**Volume per atom and Young's modulus of crystals that contain phosphorus**

For each of 11 crystals that contain phosphorus, volume per atom and Young's modulus are given. These were obtained with PET-MAD-S 1.6, run in UPET.

```
crystal,structure,volume per atom (Å³),Young's modulus (GPa)
Cs4Ca4SbAs2P,I4mm,38.2,30
K4PCl,P-6m2,31.3,18
YP,P6_3/mmc,28.1,61
ZnAl2P2I2,P1,27.5,42
AlGa2Sb2P,P3m1,26.2,81
Al5In2Sb3AsP3,Cm,25.7,83
Mg3AsP,Cmme,22.4,101
Al4GaSbP4,Cm,22.0,105
AlIn3B2P6,Cm,19.6,124
Li4Zn4SbP3,P-43m,16.8,112
Ru2AsP,Pmn2_1,14.4,219
```

Where the Young's modulus is higher, the volume per atom is usually smaller. Compare Cs4Ca4SbAs2P (Young's modulus 30 GPa, volume per atom 38.2 Å³) with K4PCl (Young's modulus 18 GPa, volume per atom 31.3 Å³). Cs4Ca4SbAs2P has the higher Young's modulus, yet the larger volume per atom. At 219 GPa, the Young's modulus of Ru2AsP is the highest in the table. The lowest is that of K4PCl, at 18 GPa.